The table lists the defect formation energy, maximum shift of a host atom and outward shift of the neighbours of 9 chlorine vacancies. All values were calculated with MACE-MPA-0+D3(BJ) in MACE.

| crystal | crystal structure | defect | defect formation energy (eV) | max. shift of a host atom (Å) | mean outward shift of neighbours (Å) |
|---|---|---|---|---|---|
| NaClO4 | Cmcm | Cl vacancy, cell of 35 atoms | 1.6 | 1.074 | -0.176 |
| Cd2PCl | R3m | Cl vacancy, cell of 27 atoms | 2.6 | 0.845 | -0.645 |
| KLaCl4 | R-3m | Cl vacancy (10-fold site), cell of 23 atoms | 3.6 | 0.515 | -0.128 |
| ScCl3 | R-3 | Cl vacancy, +1.5% biaxial strain in the (0001) plane, cell of 31 atoms | 3.3 | 0.463 | 0.414 |
| BiCl | C2/m | Cl vacancy (site 2 of 2), cell of 23 atoms | 2.4 | 0.278 | -0.099 |
| CaCl2 | fluorite | Cl vacancy, cell of 23 atoms | 3.4 | 0.243 | 0.105 |
| LiCl | rock salt | Cl vacancy, cell of 31 atoms | -0.7 | 0.193 | 0.193 |
| Li6ZnCl8 | Fm-3m | Cl vacancy (6-fold site), cell of 29 atoms | 3.6 | 0.187 | 0.171 |
| RbNiCl3 | P6_3/mmc | Cl vacancy, cell of 29 atoms | 2.0 | 0.140 | 0.137 |

Sorting by maximum shift of a host atom roughly sorts by outward shift of the neighbours in the opposite direction. The match is not exact. The Cl vacancy in ScCl3 and the Cl vacancy in RbNiCl3 do not fit the tendency. The maximum shift of a host atom is 0.463 Å for the Cl vacancy in ScCl3 and 0.140 Å for the Cl vacancy in RbNiCl3. The outward shift of the neighbours is 0.414 Å for the Cl vacancy in ScCl3 and 0.137 Å for the Cl vacancy in RbNiCl3, so the outward shift of the neighbours of the Cl vacancy in ScCl3 is larger. Of all entries, the Cl vacancy in NaClO4 shows the largest maximum shift of a host atom (1.074 Å). The smallest maximum shift of a host atom belongs to the Cl vacancy in RbNiCl3 (0.140 Å).

Each defect is neutral. The pure elements serve as the source and sink of atoms in the energies.